Density and mean nearest-neighbour distance of crystals that contain zinc

Listed below are 13 crystals that contain zinc together with their density and mean nearest-neighbour distance. These quantities were computed at the SevenNet-l3i5 level, and SevenNet 0.13.0 was used for all calculations.

| crystal | structure | density (g/cm³) | mean nearest-neighbour distance (Å) |
|---|---|---|---|
| Zn3Hg2Te5 | I-4m2 | 6.348 | 2.7419 |
| ZnCu2SiTe4 | I-42m | 5.587 | 2.5868 |
| ZnO | wurtzite | 5.442 | 2.0034 |
| TiZn2SiO6 | P4/mmm | 5.021 | 1.9439 |
| Mg3Zn4CdO8 | Pm | 4.630 | 2.0031 |
| ZnAl2Se4 | spinel | 4.728 | 2.5153 |
| ZnGeO2 | R-3m | 6.004 | 2.2461 |
| ZnTe | NiAs type | 6.609 | 2.8942 |
| Mg2ZnCuO4 | P4mm | 5.157 | 2.1175 |
| MgZnCdO3 | Cmc2_1 | 5.064 | 2.0345 |
| MgZn2O3 | Cm | 4.552 | 1.9950 |
| ZnSn3 | P6_3/mmc | 6.869 | 3.2068 |
| ZnHgS2 | Cm | 5.836 | 2.4383 |

Of all entries, ZnSn3 shows the largest mean nearest-neighbour distance (3.2068 Å) and TiZn2SiO6 the smallest (1.9439 Å). A higher density is generally accompanied by a larger mean nearest-neighbour distance, although the trend is not strict. An exception is found for ZnO and ZnAl2Se4. The density of ZnO is higher (5.442 g/cm³ against 4.728 g/cm³), yet its mean nearest-neighbour distance is smaller (2.0034 Å against 2.5153 Å). Calculations of this kind do not establish whether all of these crystals can be made, and some of them exist only on paper.